**Surface energy and minimum direct gap, calculated for films with (110) faces**

For each of 13 films with (110) faces, the table gives the surface energy and minimum direct gap as calculated with PBEsol in VASP 6.6.1.

```
crystal	crystal structure	film	surface energy (J/m²)	minimum direct gap (eV)
CuBr(110)	zinc blende	11.9 Å	-0.015	1.235
KInS2(110)	I-42d	5.1 Å	0.197	2.824
NaBr(110)	rock salt	4.2 Å	0.253	3.933
ZnCl2(110)	I-42d	9.7 Å	0.272	3.732
CdTe(110)	zinc blende	11.5 Å	0.277	1.298
K3Sb(110)	Fm-3m	8.9 Å	0.306	0.270
CaBrCl(110)	P2/m	3.5 Å	0.316	4.171
TlCuSe2(110)	I-42d	8.3 Å	0.351	0.195
AlAgSe2(110)	I-42d	8.4 Å	0.389	1.808
SiCO4(110)	C222_1	4.4 Å	0.531	6.430
GaInP2(110)	I-42d	4.0 Å	0.625	1.961
ZnBeO2(110)	I-42d	9.0 Å	1.256	2.845
HfO2(110)	I4_1/amd	7.0 Å	1.903	3.419
```

SiCO4(110) has the largest minimum direct gap (6.430 eV), while TlCuSe2(110) has the smallest minimum direct gap (0.195 eV). The data show no evident relation between the minimum direct gap and the surface energy.